## Results for crystals that contain gallium: minimum direct gaps

The following table holds results for 12 crystals that contain gallium, namely their minimum direct gaps. These were computed with rVV10 in Quantum ESPRESSO 7.5. The calculations start from structures that were relaxed earlier with PBE+D3(BJ). The mean atomic mass follows from the formula of each crystal, so it is known before any calculation is run.

| crystal | structure | minimum direct gap (eV) | mean atomic mass (u) |
|---|---|---|---|
| AlGa2B3N6 | Amm2 | 2.562 | 24 |
| ScGaCl6 | R3 | 3.185 | 41 |
| GaInS2 | P-3m1 | 0.873 | 62 |
| GaInS2 | R3m | 0.804 | 62 |
| Ga4Se3S | P3m1 | 0.832 | 68 |
| Ga4TeSeS2 | P3m1 | 0.242 | 69 |
| GaInSeS | P-6m2 | 0.487 | 74 |
| GaSe | P6_3/mmc | 0.688 | 74 |
| GaSe | R3m | 0.627 | 74 |
| GaSe | P-6m2 | 0.622 | 74 |
| GaInSe2 | P-3m1 | 0.258 | 86 |
| GaInSe2 | R3m | 0.206 | 86 |

Across most of the table, the crystals with a larger minimum direct gap are the ones with a lower mean atomic mass. This does not hold for GaSe (P6_3/mmc) and Ga4TeSeS2. Although GaSe (P6_3/mmc) has the larger minimum direct gap of the two (0.688 eV against 0.242 eV), its mean atomic mass is higher, at 74 u against 69 u.

The calculations describe the crystals as given, but they do not establish that all of them can be made. Some have so far existed only on paper.